# Table of maximum atomic spin moment and density of states near the Fermi level for point defects in crystals that contain manganese

The table lists the maximum atomic spin moment and density of states near the Fermi level of 11 point defects in crystals that contain manganese. All values come from calculations with PBEsol in the unnamed plane-wave code.

| crystal | crystal structure | defect | max. spin moment of an atom (μB) | DOS within 0.4 eV of the Fermi level (states/eV per atom) |
|---|---|---|---|---|
| Mn2Ge | P6_3/mmc | 25% As | 1.95 | 0.967 |
| MnFe3Ni12 | P4/mmm | close pair of Co dopants, cell of 16 atoms | 2.84 | 0.932 |
| Mn2Co2N | Cmmm | C-doped, cell of 25 atoms | 2.07 | 0.867 |
| V2MnFe | P4/mmm | Fe-on-V antisite, cell of 32 atoms | 2.51 | 0.854 |
| Mn3SnC | Pm-3m | B-doped, cell of 35 atoms | 1.06 | 0.828 |
| NbMnC | Pnc2 | B-doped, cell of 24 atoms | 1.54 | 0.719 |
| Mn3Al10 | P6_3/mmc | Ga-doped, cell of 26 atoms | 0.87 | 0.521 |
| MnTe | NiAs type | Mn interstitial, cell of 37 atoms | 3.78 | 0.513 |
| Sr3MnN3 | P6_3/m | S-doped, cell of 28 atoms | 1.24 | 0.500 |
| Ti2MnFeO6 | R3 | Zr-doped, cell of 40 atoms | 3.82 | 0.419 |
| MnB2 | P6/mmm | N-doped, cell of 24 atoms | 2.11 | 0.371 |

The table reveals no clear link between the density of states near the Fermi level and the maximum atomic spin moment. Compare Ga-doped Mn3Al10 and the Mn interstitial in MnTe. Their densities of states near the Fermi level almost agree, 0.521 states/eV per atom against 0.513 states/eV per atom, but their maximum atomic spin moments differ clearly, 0.87 μB against 3.78 μB. Averaged over the 3 crystals that contain iron, the maximum atomic spin moment is 3.06 μB. The remaining crystals average 1.83 μB. Zr-doped Ti2MnFeO6 shows the largest maximum atomic spin moment in the table, at 3.82 μB, while Ga-doped Mn3Al10 shows the smallest maximum atomic spin moment, at 0.87 μB.